The following table presents calculated values of the density, formation energy and volume per atom for 15 crystals that contain aluminium. The calculations were performed in SIESTA 5.4.2 with PBE. Whereas the other quantities were calculated, the mean atomic mass is fixed by the chemical formula.

| crystal | structure | density (g/cm³) | mean atomic mass (u) | formation energy (eV/atom) | volume per atom (Å³) |
|---|---|---|---|---|---|
| Al5Mo | P6_322 | 4.1 | 38.5 | -0.250 | 15.50 |
| ZrHfAl6 | Cmcm | 5.2 | 54.0 | -0.446 | 17.32 |
| TiAlIrRu | P4mm | 10.7 | 92.0 | -0.916 | 14.31 |
| AlGaAu2S4 | I-4 | 5.8 | 77.4 | -0.471 | 21.99 |
| AlIn2N3 | P3m1 | 5.7 | 49.8 | -0.425 | 14.48 |
| TaAlO4 | P-4m2 | 7.5 | 45.3 | -2.778 | 10.07 |
| Al4Co3 | C2/m | 4.7 | 40.7 | -0.187 | 14.24 |
| ScAl2InN4 | I-4m2 | 5.3 | 33.7 | -1.031 | 10.60 |
| TiAl8Ag3 | C222 | 4.4 | 48.9 | 0.075 | 18.44 |
| Al2Ga6Sb2AsP5 | Pm | 4.1 | 59.1 | -0.331 | 23.82 |
| AlB5Sb6 | Cm | 5.5 | 67.6 | 0.361 | 20.54 |
| AlGa3O6 | R3 | 5.6 | 33.2 | -2.075 | 9.85 |
| Al2Ga2SiO8 | C2/m | 4.3 | 26.9 | -2.434 | 10.27 |
| AlPb | R-3m | 7.5 | 117.1 | 0.298 | 26.02 |
| Al2Ga2SiCO2 | P3m1 | 3.7 | 33.2 | -0.575 | 14.86 |

The largest volume per atom in the table belongs to AlPb, at 26.02 Å³, while the smallest is that of AlGa3O6, at 9.85 Å³. In most cases, a higher formation energy is accompanied by a larger volume per atom. The tendency does not hold for Al4Co3 and AlGaAu2S4. The formation energy is -0.187 eV/atom for Al4Co3 and -0.471 eV/atom for AlGaAu2S4, but the volume per atom of Al4Co3, 14.24 Å³, is smaller than the 21.99 Å³ of AlGaAu2S4. The same irregularity appears for TiAl8Ag3 relative to Al2Ga6Sb2AsP5. Here TiAl8Ag3 has the higher formation energy of the two, with 0.075 eV/atom against -0.331 eV/atom, and yet its volume per atom is smaller, amounting to 18.44 Å³ as against 23.82 Å³ for Al2Ga6Sb2AsP5. Separating the 4 crystals that contain oxygen from the remainder gives mean values of the volume per atom of 11.26 Å³ and 17.93 Å³, respectively.